### Computed band gap and interlayer binding energy of sheets that contain platinum

The table lists 11 sheets that contain platinum together with their band gap and interlayer binding energy. All values were calculated with PBE+D3(BJ) in GPAW.

```json
[
  {"crystal": "Pt2TeS", "form": "parallel, S over Pt", "band gap (eV)": 0.00, "binding energy of the two layers (J/m²)": 0.68},
  {"crystal": "PtTeSe", "form": "parallel, Te over Te", "band gap (eV)": 0.00, "binding energy of the two layers (J/m²)": 0.72},
  {"crystal": "Pt2TeSe", "form": "parallel, Se over Pt", "band gap (eV)": 0.00, "binding energy of the two layers (J/m²)": 0.70},
  {"crystal": "NiPtSe2", "form": "parallel, Se over Ni", "band gap (eV)": 0.00, "binding energy of the two layers (J/m²)": 0.63},
  {"crystal": "PtSeS", "form": "parallel, Se over S", "band gap (eV)": 0.87, "binding energy of the two layers (J/m²)": 0.29},
  {"crystal": "PtS2", "form": "parallel, S over S", "band gap (eV)": 1.33, "binding energy of the two layers (J/m²)": 0.27},
  {"crystal": "PtSe2", "form": "parallel, Se over Pt", "band gap (eV)": 0.65, "binding energy of the two layers (J/m²)": 0.44},
  {"crystal": "PtBrCl", "form": "parallel, Br over Br", "band gap (eV)": 0.00, "binding energy of the two layers (J/m²)": 0.39},
  {"crystal": "Pt3Te2Se4", "form": "parallel, Se over Pt", "band gap (eV)": 0.00, "binding energy of the two layers (J/m²)": 0.55},
  {"crystal": "PtO2", "form": "parallel, O over a deeper O", "band gap (eV)": 1.51, "binding energy of the two layers (J/m²)": 0.43},
  {"crystal": "PtTe2", "form": "parallel, Te over Te", "band gap (eV)": 0.26, "binding energy of the two layers (J/m²)": 0.30}
]
```

The interlayer binding energy and the band gap tend to move in opposite directions. A crystal with a higher interlayer binding energy usually has a smaller band gap. Not every pair fits. Compare PtSe2 (interlayer binding energy 0.44 J/m², band gap 0.65 eV) with PtBrCl (interlayer binding energy 0.39 J/m², band gap 0.00 eV). The interlayer binding energy is higher for PtSe2, and yet the band gap is larger.